## The calculated formation energy and volume per atom of a set of crystals of space group Fd-3m

Using MACE-MPA-0+D3(BJ) in MACE, we calculated the formation energy and volume per atom of 15 crystals of space group Fd-3m, and the results are collected in the table below.

```
crystal   formation energy (eV/atom)  volume per atom (Å³)
SnO2                           -1.34                  29.8
La2AsN                         -1.41                  22.8
SnS2                           -0.56                  22.7
GeO2                           -1.67                  21.2
Bi2O3                          -1.38                  17.7
Sb2O3                          -1.52                  17.6
SiO2                           -2.96                  17.2
Ba2Ta2O7                       -3.05                  15.2
NaTaO3                         -2.74                  14.2
Sr2Ta2O7                       -3.22                  13.9
Ca2Ta2O7                       -3.26                  13.1
Ta2Zn2O7                       -2.33                  12.3
ScInN2                         -0.97                  11.9
CO2                            -0.44                  10.3
Si3N4                          -1.20                   8.4
```

Knowing the formation energy of a crystal in this table tells one little about its volume per atom. The series Ca2Ta2O7 13.1 Å³, Sr2Ta2O7 13.9 Å³, Ba2Ta2O7 15.2 Å³ shows the volume per atom increasing steadily as one element is swapped for the next one down its group.